# A comparison of density of states near the Fermi level and distance to the site's neighbours across point defects in crystals that contain aluminium

For 11 point defects in crystals that contain aluminium, the density of states near the Fermi level and distance to the site's neighbours were calculated with HSE12s, using the unnamed plane-wave code, and the results are collected in the following table.

| crystal | crystal structure | defect | DOS within 0.4 eV of the Fermi level (states/eV per atom) | mean distance to neighbours (Å) |
|---|---|---|---|---|
| NbAlRu2 | Heusler | Ge-doped, cell of 32 atoms | 0.17 | 2.644 |
| Al2Pt | antifluorite | Ir-doped, cell of 24 atoms | 0.35 | 2.518 |
| TaAlCo2 | Heusler | Ni-doped, cell of 32 atoms | 0.25 | 2.613 |
| AlRu | CsCl type | Pb-doped, cell of 32 atoms | 0.38 | 2.795 |
| Sr3NbAl2O9 | P-3m1 | 11.1% La | 0.27 | 2.678 |
| AlPd | CsCl type | Au-doped, cell of 32 atoms | 0.27 | 2.693 |
| TiAlCu2 | Heusler | Hf-doped, cell of 32 atoms | 0.33 | 2.681 |
| Nb2AlC | P6_3/mmc | 25% Cd | 0.34 | 3.099 |
| Ti4AlRu5 | P4/mmm | 5% Hf | 0.19 | 2.842 |
| Al3Cu2 | P-3m1 | Zn-doped, cell of 30 atoms | 0.23 | 2.524 |
| AlCuPt2 | P4/mmm | Au-doped, cell of 32 atoms | 0.18 | 2.761 |

The density of states near the Fermi level is highest for Pb-doped AlRu, at 0.38 states/eV per atom, and lowest for Ge-doped NbAlRu2, at 0.17 states/eV per atom. Within this set of crystals, the distance to the site's neighbours does not appear to depend on the density of states near the Fermi level in any systematic way.